Films that contain oxygen compared by electron affinity, mean nearest-neighbour distance, ionisation energy and band gap

For 13 films that contain oxygen, the electron affinity, mean nearest-neighbour distance, ionisation energy and band gap were computed with PBEsol, using Quantum ESPRESSO. The results are given in the table.

```
crystal	crystal structure	film	electron affinity (eV)	mean nearest-neighbour distance (Å)	ionisation energy (eV)	band gap (eV)
In2O3(110)	C2/m	9.5 Å	5.074	2.0387	6.0	1.0
ZnCdO2(11-20)	R3m	5.0 Å	4.645	1.9437	5.7	1.1
SnO2(0001)	P3_221	6.3 Å	6.365	1.9780	7.8	1.4
LiInO2(110)	I4_1/amd	7.7 Å	3.784	2.0306	5.2	1.5
MgZn3O4(11-20)	P3m1	8.1 Å	4.206	1.9203	5.9	1.7
ZnSb2O6(100)	P4_2/mnm	4.7 Å	6.146	1.9342	7.8	1.7
Li2HfO3(010)	C2/c	4.5 Å	2.652	2.0250	4.8	2.2
Ga2O3(0001)	R-3c	4.5 Å	3.778	1.8238	6.2	2.4
LaNbSi2O8(100)	I-4m2	10.3 Å	4.452	1.7291	7.0	2.5
SiGeN2O(100)	P2_1	9.6 Å	3.896	1.6833	6.8	2.9
AlGaO3(100)	C2/m	17.5 Å	3.688	1.8471	6.8	3.2
BaCO3(100)	C2/m	6.7 Å	1.481	1.5531	5.4	3.9
SiGeO4(110)	C222_1	14.9 Å	4.093	1.6459	8.3	4.2
```

Crystals with a larger mean nearest-neighbour distance mostly have a smaller band gap, though this is a tendency and not a strict rule. Compare LiInO2(110) with ZnCdO2(11-20). Although LiInO2(110) has the larger mean nearest-neighbour distance (2.0306 Å versus 1.9437 Å), its band gap of 1.5 eV is larger than the 1.1 eV of ZnCdO2(11-20). Averaged over the 3 crystals that contain silicon, the band gap is 3.2 eV. For the remaining crystals the mean is 2.0 eV. The band gap is largest for SiGeO4(110) (4.2 eV) and smallest for In2O3(110) (1.0 eV).